# Volume per atom and density for a set of crystals of space group P3m1

Below are 8 crystals of space group P3m1 with their volume per atom and density, as calculated using SIESTA 5.4.2 with LDA. No calculation is behind the mean atomic mass. It is fixed by the formula.

```
crystal       mean atomic mass (u)  volume per atom (Å³)  density (g/cm³)
AgPtRu2                        126                 14.28           14.687
TaBrN                           92                 16.41            9.273
HfPbSeC                        119                 21.51            9.199
PtSn2Te3SeS2                   106                 24.02            7.361
Ga3In4BSb8                     103                 29.39            5.838
SnSeS                           77                 23.25            5.469
Ga2InAs2P                       73                 23.36            5.154
MgZn3O4                         36                 11.52            5.126
```

Density and mean atomic mass tend to rise together here, with some exceptions. Compare TaBrN with PtSn2Te3SeS2. The density of TaBrN is higher (9.273 g/cm³ against 7.361 g/cm³), yet its mean atomic mass (92 u) is lower than that of PtSn2Te3SeS2 (106 u). The lower density of PtSn2Te3SeS2 despite its heavier atoms comes from the space they occupy, 24.02 Å³ per atom against 16.41 Å³ for TaBrN. For Ga2InAs2P and MgZn3O4, density is almost identical at 5.154 g/cm³ and 5.126 g/cm³, whereas mean atomic mass differs clearly, at 73 u and 36 u. At the top of the density range sits AgPtRu2 with 14.687 g/cm³. At the bottom is MgZn3O4 with 5.126 g/cm³.